This table gives the volume per atom and formation energy of 14 crystals of two elements. The values are results of calculations with PET-OMAD-S in UPET.

```
crystal     structure  volume per atom (Å³)  formation energy (eV/atom)
Mg2Sb    antifluorite                 27.13                       −0.20
Ge2Sn           P-3m1                 26.64                        0.04
LaCd4          I4/mmm                 24.90                       −0.21
GeSb        CsCl type                 22.16                        0.27
AlIn           P4/mmm                 21.12                        0.16
Si5Ge            P3m1                 20.41                        0.01
InPd3          I4/mmm                 15.65                       −0.47
TaIr           P4/mmm                 15.61                       −0.60
AgRe2            Fmmm                 15.42                        0.42
AlMo             P3m1                 15.39                        0.04
PtIr             R-3m                 14.53                        0.06
RhGe            P2_13                 14.17                       −0.57
Cu2S         P4_32_12                 14.11                       −0.16
Al3Cu4           C2/m                 12.81                       −0.18
```

Of all entries, AgRe2 has the highest formation energy (0.42 eV/atom). At the other end stands TaIr, with −0.60 eV/atom. For these crystals, the volume per atom and the formation energy appear to be unrelated. A similar volume per atom does not imply a similar formation energy. For TaIr the values are 15.61 Å³ and −0.60 eV/atom. For AlMo they are 15.39 Å³ and 0.04 eV/atom.